The unnamed code was used with PBEsol to calculate the change in volume per atom, distance to the site's neighbours and substitution energy of the 7 sodium-doped crystals that contain nitrogen tabulated below.

```
crystal     crystal structure                      defect  change in volume (%)  mean distance to neighbours (Å)  substitution energy (eV)
HfMoCN                   P3m1  Na-doped, cell of 36 atoms                 -0.27                             2.38                     3.134
MgSiN2                 Pna2_1  Na-doped, cell of 32 atoms                  1.60                             2.28                     3.458
InN                  wurtzite  Na-doped, cell of 48 atoms                  0.53                             2.34                     3.410
HfTi4N5                  R-3m  Na-doped, cell of 40 atoms                 -0.45                             2.25                     2.160
ZrHf3Mo2N6                 R3  Na-doped, cell of 48 atoms                  0.11                             2.36                     2.536
AlN                  wurtzite  Na-doped, cell of 48 atoms                  1.88                             2.20                     7.271
MoN                    P6_3mc  Na-doped, cell of 32 atoms                  0.19                             2.21                     1.558
```

Across the set, substitution energy ranges from 1.558 eV for Na-doped MoN to 7.271 eV for Na-doped AlN. There is a broad tendency for a larger change in volume per atom to go with a higher substitution energy. The trend does not hold for Na-doped MoN and Na-doped HfMoCN. Although Na-doped MoN has the larger change in volume per atom of the two (0.19 % versus -0.27 %), its substitution energy of 1.558 eV is lower than that of Na-doped HfMoCN (3.134 eV). The 3 crystals that contain molybdenum have a mean substitution energy of 2.409 eV. For the remaining entries the mean is 4.075 eV.

Every defect in this data set is neutral, and the energies assume that atoms are exchanged with the pure elements.